**Computed bulk moduli of crystals that contain iridium**

For 9 crystals that contain iridium, the bulk moduli given below were calculated with PBEsol using the unnamed code. The mean atomic mass is determined by the formula and is independent of the calculations.

| crystal | structure | bulk modulus (GPa) | mean atomic mass (u) |
|---|---|---|---|
| WIr | Pmma | 363 | 188.0 |
| NbIr3 | P6_3/mmc | 345 | 167.4 |
| ZrIr3 | Pm-3m | 298 | 167.0 |
| VIr3 | P6_3/mmc | 355 | 156.9 |
| ScIr3 | Pm-3m | 272 | 155.4 |
| ZrIr | P4/mmm | 208 | 141.7 |
| IrGa | Pm-3m | 244 | 131.0 |
| IrMn | P4/mmm | 315 | 123.6 |
| Nb3Ir | Pm-3n | 239 | 117.7 |

Among the crystals listed, WIr has the highest bulk modulus, at 363 GPa, and ZrIr the lowest bulk modulus, at 208 GPa. Where the bulk modulus is higher, the mean atomic mass is usually higher too. Take IrMn and ScIr3. The bulk modulus of IrMn is higher, 315 GPa against 272 GPa, but its mean atomic mass, 123.6 u, is lower than that of ScIr3, 155.4 u.